This table covers 18 crystals of space group I4_1/a. For each, the band gap and lattice parameter a were computed with PBE. Quantum ESPRESSO was used.

```
crystal  band gap (eV)  a (Å)
YCrO4            0.000   5.04
KCoO4            0.434   5.41
Li4AsH           0.977   5.39
SnSiO4           1.767   4.70
Li4HN            1.976   4.86
YVO4             2.724   5.06
HfSnO4           2.901   5.11
NbAlO4           2.929   4.79
ScNbO4           3.362   5.03
CaMoO4           3.383   5.28
TaAlO4           3.600   4.81
ZrGeO4           3.759   4.91
ScTaO4           3.801   5.03
YNbO4            3.863   5.23
LaNbO4           4.158   5.43
ZrSiO4           4.189   4.77
SrWO4            4.393   5.49
HfSiO4           4.916   4.76
```

Of all entries, the band gap of HfSiO4 is largest (4.916 eV). That of YCrO4 is smallest (0.000 eV). The lattice parameter a and the band gap are not related in any clear way here.